Here we have 10 crystals of two elements, and for each one the minimum optical phonon frequency and maximum zone-centre phonon frequency without LO shift were calculated with PET-OMat-S, using UPET 0.3.1.

```
crystal  structure  min. optical phonon at Γ (cm⁻¹)  max. phonon at Γ, no LO shift (cm⁻¹)
CrB2        P6/mmm                            398.5                                 903.1
ZnO2          Pa-3                            118.6                                 845.9
VN         WC type                            569.4                                 602.9
Al2Cu       P4/mmm                            142.6                                 346.1
Al2Cu       I4/mmm                            150.2                                 268.8
Ru3Sn2        R-3m                             57.2                                 245.5
Co3Pd         Pmmm                            116.2                                 243.4
Zr2Au       I4/mmm                             80.3                                 199.2
CrSn2       P6_222                             31.4                                 193.9
SnSb        P6/mmm                             42.0                                 111.0
```

Looking across the table, a higher minimum optical phonon frequency tends to come with a higher maximum zone-centre phonon frequency without LO shift. An exception is Al2Cu (I4/mmm): its minimum optical phonon frequency is higher than that of ZnO2 (150.2 cm⁻¹ against 118.6 cm⁻¹), yet its maximum zone-centre phonon frequency without LO shift is lower (268.8 cm⁻¹ against 845.9 cm⁻¹). Of all the crystals here, the minimum optical phonon frequency is highest for VN (569.4 cm⁻¹) and lowest for CrSn2 (31.4 cm⁻¹). The 3 crystals that contain tin have a mean minimum optical phonon frequency of 43.5 cm⁻¹, while the others average 225.1 cm⁻¹.